Volume per atom, formation energy and density, calculated for crystals of space group Pm-3m

We calculated volume per atom, formation energy and density for 15 crystals of space group Pm-3m with r2SCAN, running VASP 6.6.1. The values follow. Mean atomic mass needs no calculation and is derived from the formula.

```
crystal   mean atomic mass (u)  volume per atom (Å³)  formation energy (eV/atom)  density (g/cm³)
SrPb3O4                  96.65                17.607                     -1.5718             9.12
NiPt3Si8                 72.38                15.261                     -0.3872             7.88
Zn3CdO4                  46.57                10.808                     -1.3788             7.15
AlCo3C                   43.16                10.039                     -0.1198             7.14
LaY3N4                   57.71                15.744                     -1.8439             6.09
Ti3GaN4                  33.67                 9.629                     -1.4153             5.81
La3AlN                   91.54                26.455                     -0.9203             5.75
La3ScN                   95.14                27.786                     -0.6007             5.69
Al8Co3Ni                 37.61                14.757                     -0.2786             4.23
Ca3ZnSe4                 62.69                24.665                     -1.7869             4.22
Mg3PbS4                  51.04                20.382                     -1.2565             4.16
Ba3CaBr8                 90.94                36.330                     -2.5738             4.16
ScAl3N4                  22.74                 9.195                     -1.5064             4.11
Mg4Se3S                  45.77                19.683                     -1.5002             3.86
Mg3SiO                   23.40                14.547                     -1.1359             2.67
```

Broadly, mean atomic mass rises with volume per atom. An exception is Ca3ZnSe4. Its volume per atom, 24.665 Å³, is larger than that of SrPb3O4, 17.607 Å³, but its mean atomic mass, 62.69 u, is lower than the 96.65 u of SrPb3O4. The largest volume per atom is that of Ba3CaBr8, at 36.330 Å³, and the smallest is that of ScAl3N4, at 9.195 Å³.